Layer spacing, energy above the bulk and mean nearest-neighbour distance in sheets that contain iodine, calculated values

The layer spacing, energy above the bulk and mean nearest-neighbour distance of 10 sheets that contain iodine are given below. Each value is a calculated result. The calculations used PET-OMat-S+D3(BJ) in UPET.

| crystal | form | layer spacing (Å) | energy above the bulk (J/m²) | mean nearest-neighbour distance (Å) |
|---|---|---|---|---|
| YSbI6 | 2 layers | 6.8590 | 0.21 | 3.0212 |
| SnPbI4 | 2 layers | 7.0070 | 0.19 | 3.2003 |
| InTeI | 2 layers | 6.8478 | 0.27 | 2.8964 |
| CuAgI2 | 2 layers | 6.1734 | 0.38 | 2.7066 |
| CrI2 | 4 layers | 6.6009 | 0.27 | 2.7304 |
| MgCdI4 | 4 layers | 6.8468 | 0.22 | 2.9369 |
| SbI3 | 2 layers | 6.8584 | 0.22 | 3.0215 |
| AsI3 | 2 layers | 6.8557 | 0.21 | 2.8630 |
| BiSbI6 | 3 layers | 6.8699 | 0.21 | 3.0406 |
| LaIO | 2 layers | 9.0729 | 0.34 | 2.7490 |

The largest mean nearest-neighbour distance belongs to SnPbI4, with 3.2003 Å. The smallest belongs to CuAgI2, with 2.7066 Å. Crystals with a higher energy above the bulk mostly have a smaller mean nearest-neighbour distance. This is a tendency, not a strict rule. SbI3 and AsI3 go against this tendency. SbI3 has the higher energy above the bulk, 0.22 J/m² against 0.21 J/m². Yet its mean nearest-neighbour distance is larger, 3.0215 Å against 2.8630 Å.